We calculated the lattice parameter a and density of 6 crystals of the Cu3Au type that contain lead with PET-OMAD-S, using UPET. The results are listed below. Mean atomic masses need no calculation of the kind above. They are read off the chemical formula.

\begin{tabular}{lrrr}
\hline
crystal & a (Å) & density (g/cm³) & mean atomic mass (u) \\
\hline
Ni3Pb & 3.75 & 12.03 & 95.8 \\
Pd3Pb & 4.04 & 13.26 & 131.6 \\
Pt3Pb & 4.07 & 19.53 & 198.1 \\
Ag3Pb & 4.26 & 11.41 & 132.7 \\
Al3Pb & 4.34 & 5.85 & 72.0 \\
BaPb3 & 5.04 & 9.85 & 189.7 \\
\hline
\end{tabular}

The lattice parameter a is largest for BaPb3, at 5.04 Å, and smallest for Ni3Pb, at 3.75 Å. Crystals with a higher density mostly have a smaller lattice parameter a.

Pt3Pb and Ni3Pb go against this tendency. Pt3Pb has the higher density (19.53 g/cm³ against 12.03 g/cm³), yet its lattice parameter a is larger: 4.07 Å against 3.75 Å. The lattice parameter a increases at every step of the series Ni3Pb 3.75 Å, Pd3Pb 4.04 Å, Pt3Pb 4.07 Å, where only one element changes down a group.